We list below the density and mean nearest-neighbour distance of 9 crystals of space group Imm2. None of these numbers is measured: all come from PBE+D3(BJ) calculations run in VASP.

| crystal | density (g/cm³) | mean nearest-neighbour distance (Å) |
|---|---|---|
| Nb2TeS3 | 5.5 | 2.5108 |
| Ta2NbMoSe8 | 7.8 | 2.5714 |
| Au4BrCl3 | 7.9 | 2.3303 |
| InB3As2N2 | 4.5 | 1.7800 |
| In3B5N8 | 5.0 | 1.6356 |
| WMoTe2Se2 | 8.7 | 2.5934 |
| AlB3As2N2 | 3.3 | 1.7670 |
| GaB3As2N2 | 3.8 | 1.7693 |
| Mo3SnS8 | 5.0 | 2.4248 |

Crystals with a larger mean nearest-neighbour distance mostly have a higher density as well. Nb2TeS3 and Au4BrCl3 go against this. Although Nb2TeS3 has the larger mean nearest-neighbour distance of the two (2.5108 Å and 2.3303 Å), its density of 5.5 g/cm³ is lower than the 7.9 g/cm³ of Au4BrCl3. The series AlB3As2N2 1.7670 Å, GaB3As2N2 1.7693 Å, InB3As2N2 1.7800 Å differs in one element only, taken from successive rows of one group. The mean nearest-neighbour distance rises at every step.